**Calculated band gap, density and volume per atom of crystals of space group Pmn2_1**

The following entries cover 6 crystals of space group Pmn2_1. Their band gap, density and volume per atom are calculated values, obtained with PBE+D3(BJ) in the unnamed plane-wave code. The column of mean atomic mass is fixed by the formula of each crystal and is not a computed result.

<table>
<tr><th>crystal</th><th>band gap (eV)</th><th>density (g/cm³)</th><th>volume per atom (Å³)</th><th>mean atomic mass (u)</th></tr>
<tr><td>MoTe2</td><td>0.0</td><td>8.0</td><td>24.307</td><td>117</td></tr>
<tr><td>SnO</td><td>1.3</td><td>6.0</td><td>18.734</td><td>67</td></tr>
<tr><td>Ga4Se3S</td><td>1.0</td><td>4.8</td><td>23.818</td><td>68</td></tr>
<tr><td>Ga4SeS3</td><td>1.4</td><td>4.2</td><td>22.326</td><td>57</td></tr>
<tr><td>S</td><td>0.0</td><td>2.3</td><td>22.701</td><td>32</td></tr>
<tr><td>MgPH6NO5</td><td>5.1</td><td>2.2</td><td>8.407</td><td>11</td></tr>
</table>

There is a general tendency for the density to be higher in crystals with a higher mean atomic mass. One exception is Ga4Se3S: its mean atomic mass of 68 u is higher than the 67 u of SnO, but its density, 4.8 g/cm³, is lower than that of SnO, 6.0 g/cm³. Density equals mean atomic mass divided by volume per atom. For Ga4Se3S the volume per atom is 23.818 Å³, against 18.734 Å³ for SnO, and this is enough to make Ga4Se3S the less dense crystal even though its atoms are heavier. No crystal in the table exceeds the density of MoTe2, which is 8.0 g/cm³, and none falls below that of MgPH6NO5, which is 2.2 g/cm³.